The table lists the maximum atomic spin moment and maximum gap near the Fermi level of 7 silver-doped crystals, all calculated with r2SCAN in VASP. All crystals entered the calculations in structures previously relaxed with PBE.

| crystal | crystal structure | defect | max. spin moment of an atom (μB) | max. gap near the Fermi level (eV) |
|---|---|---|---|---|
| TiSiO4 | I-4 | Ag-doped, cell of 24 atoms | 0.17 | 2.66 |
| PbF2 | fluorite | Ag-doped, cell of 24 atoms | 0.25 | 4.79 |
| CaPdBr6 | R-3 | Ag-doped, cell of 32 atoms | 0.25 | 0.51 |
| MgZnO2 | P3m1 | Ag-doped, cell of 36 atoms | 0.28 | 1.67 |
| Mg2Zn3O5 | R-3m | Ag-doped, cell of 40 atoms | 0.36 | 0.99 |
| Cd2SeSO8 | Pm | Ag-doped, cell of 24 atoms | 0.48 | 1.69 |
| Mg3ZnF8 | Pmmm | Ag-doped, cell of 36 atoms | 0.64 | 3.94 |

No crystal in the table exceeds the maximum gap near the Fermi level of Ag-doped PbF2, and none falls below that of Ag-doped CaPdBr6. Knowing the maximum atomic spin moment of a crystal here says little about its maximum gap near the Fermi level. The 4 crystals that contain oxygen have a mean maximum gap near the Fermi level of 1.75 eV, the others one of 3.08 eV.